### Tabulated density of states near the Fermi level, maximum atomic spin moment, outward shift of the neighbours and maximum shift of a host atom of point defects in crystals that contain iron

Calculations with LDA in VASP 6.6.1 provided the density of states near the Fermi level, maximum atomic spin moment, outward shift of the neighbours and maximum shift of a host atom of 7 point defects in crystals that contain iron, which are listed in the table below.

```
crystal    crystal structure                                                                 defect  DOS within 0.4 eV of the Fermi level (states/eV per atom)  max. spin moment of an atom (μB)  mean outward shift of neighbours (Å)  max. shift of a host atom (Å)
Fe2Ni                 I4/mmm  Fe vacancy, −0.5% biaxial strain in the (001) plane, cell of 26 atoms                                                       1.34                               2.3                                 -0.03                           0.11
FeNi3Pt4               P-4m2            Fe-on-Ni antisite (next to 4 Ni and 8 Pt), cell of 32 atoms                                                       1.29                               2.8                                  0.00                           0.01
Fe3Co2Ni              P4/mmm                                    Co-on-Ni antisite, cell of 24 atoms                                                       1.17                               2.6                                  0.00                           0.02
Fe3Si                  Fm-3m                            Fe vacancy (next to 8 Fe), cell of 31 atoms                                                       1.08                               2.3                                  0.00                           0.03
Li6FeNiN4               I222                             Li vacancy (next to 4 N), cell of 23 atoms                                                       0.30                               1.1                                  0.08                           0.35
InFeO3              P6_3/mmc                                           Fe vacancy, cell of 29 atoms                                                       0.46                               2.5                                  0.26                           0.36
KFe2As2               I4/mmm                                    As-on-Fe antisite, cell of 25 atoms                                                       0.73                               1.0                                  0.32                           0.33
```

The highest density of states near the Fermi level in the table belongs to the Fe vacancy in Fe2Ni (1.34 states/eV per atom), the lowest to the Li vacancy in Li6FeNiN4 (0.30 states/eV per atom). In general, a higher density of states near the Fermi level goes with a smaller outward shift of the neighbours, although the trend is not strict. The As-on-Fe antisite in KFe2As2 and the Li vacancy in Li6FeNiN4 run against this tendency. The As-on-Fe antisite in KFe2As2 has the higher density of states near the Fermi level of the two (0.73 states/eV per atom and 0.30 states/eV per atom), while its outward shift of the neighbours is larger (0.32 Å and 0.08 Å).